For 12 crystals that contain tin, density of states near the Fermi level, formation energy and mean nearest-neighbour distance were calculated with PBE using GPAW. The results are given below. The mean atomic mass follows directly from the composition and is not a calculation result.

```
crystal             mean atomic mass (u)  DOS within 0.2 eV of the Fermi level (states/eV per atom)  formation energy (eV/atom)  mean nearest-neighbour distance (Å)
K2HgSnCl6 (P4/mmm)                  61.0                                                       0.07                      -1.286                                2.881
Si5Sn3 (P3m1)                       62.1                                                       0.23                       0.204                                2.497
GeSn (P-3m1)                        95.7                                                       0.23                       0.120                                2.656
MoSnO4 (Cmmm)                       46.4                                                       0.31                      -1.654                                2.046
Cu6AuSn (P4/mmm)                    87.1                                                       0.33                       0.001                                2.697
Zn2AuSn2 (Ccc2)                    113.0                                                       0.40                       0.004                                2.738
CuAuSn4Pb4 (C2)                    156.4                                                       0.48                      -0.004                                2.854
SnBi (R-3m)                        163.8                                                       0.60                       0.131                                3.471
BaZrIn3Sn3 (P4mm)                  116.1                                                       0.61                      -0.238                                3.234
TiCr2Sn6 (C222)                     96.0                                                       0.65                       0.169                                2.944
Ni2PdSn (F-43m)                     85.6                                                       0.68                      -0.180                                2.653
LaPdRuSn2 (I-4m2)                  116.8                                                       0.74                      -0.510                                2.806
```

A higher mean atomic mass mostly goes with a larger mean nearest-neighbour distance in this table. GeSn and K2HgSnCl6 do not follow this tendency. GeSn has the higher mean atomic mass (95.7 u against 61.0 u), but its mean nearest-neighbour distance is smaller (2.656 Å against 2.881 Å). Of all entries, SnBi shows the largest mean nearest-neighbour distance (3.471 Å) and MoSnO4 the smallest (2.046 Å).